The table lists formation energy, density and volume per atom for 8 crystals of space group Pm. All values were calculated with r2SCAN in the unnamed code.

```
crystal       formation energy (eV/atom)  density (g/cm³)  volume per atom (Å³)
TiNi6Ir2Si3                      -0.5316            10.20                11.788
Nb3CoNi4Si4                      -0.6057             7.40                12.813
CoIr3Si4                         -0.6398            11.55                13.442
CoNi2RuGe4                       -0.2167             8.67                13.601
PdPt5Si5Ge                       -0.5466            12.15                14.743
Co3Mo3Si2Sn2                      0.0160             8.28                15.214
Zr2HfNbW4Si8                     -0.3593             9.50                15.452
ZrSiGe4Sn2                        0.1741             4.94                27.200
```

The largest volume per atom belongs to ZrSiGe4Sn2 (27.200 Å³). The smallest volume per atom belongs to TiNi6Ir2Si3 (11.788 Å³). As a rule, a larger volume per atom goes with a higher formation energy. Some crystals may not follow it. Not every crystal fits. CoIr3Si4 has a larger volume per atom than TiNi6Ir2Si3 (13.442 Å³ against 11.788 Å³), but a lower formation energy (-0.6398 eV/atom against -0.5316 eV/atom). By volume per atom, Co3Mo3Si2Sn2 and Zr2HfNbW4Si8 are almost equal (15.214 Å³ and 15.452 Å³). By formation energy, they are not: 0.0160 eV/atom against -0.3593 eV/atom. The 3 crystals that contain germanium have a mean volume per atom of 18.515 Å³. The others average 13.742 Å³. These results say nothing about whether the crystals can all be made. Some are known only on paper.